## Maximum gap near the Fermi level and change in volume per atom of point defects in crystals that contain nitrogen

For 14 point defects in crystals that contain nitrogen we calculated the maximum gap near the Fermi level and change in volume per atom with PBE, using Quantum ESPRESSO. The results are collected in the table below.

\begin{tabular}{lrrrr}
\hline
crystal & crystal structure & defect & max. gap near the Fermi level (eV) & change in volume (\%) \\
\hline
NaYZnN2 & I4mm & Au-doped, cell of 25 atoms & 0.8 & 0.11 \\
Ge3N4 & P6\_3/m & Bi-doped, cell of 28 atoms & 0.6 & 4.24 \\
AlGaIn2N4 & P3m1 & Si-doped, cell of 32 atoms & 0.2 & -0.23 \\
Sc5In2N7 & R-3m & 6.67\% Ti & 0.6 & -0.86 \\
AlGa4In3N8 & Pm & 6.25\% C & 0.6 & 0.72 \\
Al2InN3 & P3m1 & Ga-doped, cell of 36 atoms & 0.6 & 0.52 \\
Y2Sc2Al3N7 & R-3m & 14.3\% O & 0.4 & 2.28 \\
Ga5InN6 & P3m1 & 6.67\% Si & 0.3 & -0.29 \\
Al2GaN3 & Pmmm & Pb-doped, cell of 48 atoms & 1.3 & 4.07 \\
ScInN2 & R-3m & Ti-doped, cell of 32 atoms & 1.1 & -1.42 \\
Sc2GaN3 & P-3m1 & In-doped, cell of 24 atoms & 1.2 & 1.17 \\
MgSiN2 & Pna2\_1 & 12.5\% B & 3.8 & -1.99 \\
Li2CN2 & I4/mmm & P-doped, cell of 45 atoms & 3.2 & 4.57 \\
ScAlN2 & P4/mmm & Hf-doped, +2\% biaxial strain in the (001) plane, cell of 32 atoms & 0.8 & 0.26 \\
\hline
\end{tabular}

Comparing the change in volume per atom column with the maximum gap near the Fermi level column, we find no clear pattern between the two.